### Computed maximum atomic spin moment and formation energy across crystals that contain iron

Calculations with PBE, carried out in VASP 6.6.1, give the maximum atomic spin moment and formation energy of the 10 crystals that contain iron listed below.

| crystal | structure | max. spin moment of an atom (μB) | formation energy (eV/atom) |
|---|---|---|---|
| Al3Fe2Si | Fd-3m | 0.0 | -0.401 |
| BaFe3Ni6P5 | P6_3/mmc | 0.1 | -0.626 |
| Fe12Re12W5 | I-43m | 1.9 | 0.110 |
| Zr3TiFe8 | R3m | 1.9 | -0.289 |
| Fe2PCl | P-4m2 | 2.1 | 0.097 |
| La2Cr2Fe15 | R-3m | 2.2 | 0.090 |
| FeBi | Cmcm | 2.4 | 0.396 |
| FeCo7 | Cmm2 | 2.6 | 0.014 |
| CaZnFe4O8 | R3m | 3.5 | -1.481 |
| Mn2FeCuSb2 | R3m | 3.7 | 0.049 |

As far as this table shows, the formation energy cannot be told from the maximum atomic spin moment. Among these crystals, the highest formation energy belongs to FeBi (0.396 eV/atom) and the lowest formation energy to CaZnFe4O8 (-1.481 eV/atom).